## Mean nearest-neighbour distance, formation energy and density computed for crystals of space group Cmmm that contain fluorine

The table below gives the mean nearest-neighbour distance, formation energy and density of 6 crystals of space group Cmmm that contain fluorine. All values come from rev-vdW-DF2 calculations carried out in VASP.

| crystal | mean nearest-neighbour distance (Å) | formation energy (eV/atom) | density (g/cm³) |
|---|---|---|---|
| AuBiF4 | 2.299 | -1.604 | 6.954 |
| CdHgH2F2 | 2.095 | -0.687 | 6.857 |
| HfAg2MoF12 | 1.972 | -2.574 | 4.892 |
| CdCuH2F2 | 1.910 | -0.756 | 5.404 |
| NbGaF8 | 1.863 | -2.899 | 4.096 |
| BeCdH2F2 | 1.587 | -1.241 | 3.630 |

AuBiF4 shows the highest density in the table (6.954 g/cm³), while BeCdH2F2 shows the lowest (3.630 g/cm³). As a rule, though not without exception, the crystals with the larger mean nearest-neighbour distance also show the higher density. Compare HfAg2MoF12 with CdCuH2F2. The mean nearest-neighbour distance of HfAg2MoF12 is larger (1.972 Å against 1.910 Å), while its density is lower (4.892 g/cm³ against 5.404 g/cm³).